Volume per atom, density and formation energy for a set of crystals that contain indium

We calculated the volume per atom, density and formation energy of 8 crystals that contain indium with PBEsol in VASP 6.6.1, and the table summarizes the results.

```
crystal,volume per atom (Å³),density (g/cm³),formation energy (eV/atom)
YSc2In2N5 (R-3m),12.345,6.4,-1.12
Ga2In2GeO8 (C2/m),12.506,5.8,-1.79
Al4GaIn7N12 (P3m1),13.390,5.9,-0.47
MnInNiCu (P4/mmm),13.696,8.9,0.00
InCu2 (C2/m),14.755,9.1,0.05
In2Cu2Ag3Au (Pmm2),16.946,10.7,0.09
Li2InAs (P4/mmm),17.349,4.9,-0.38
InBiSe2 (R-3m),27.378,7.3,-0.38
```

Crystals with a higher density mostly have a higher formation energy as well, though this is a tendency and not a strict rule. The trend does not hold for YSc2In2N5 and Li2InAs. The density is 6.4 g/cm³ for YSc2In2N5 and 4.9 g/cm³ for Li2InAs, while the formation energy is −1.12 eV/atom and −0.38 eV/atom respectively, so the formation energy of YSc2In2N5 is lower.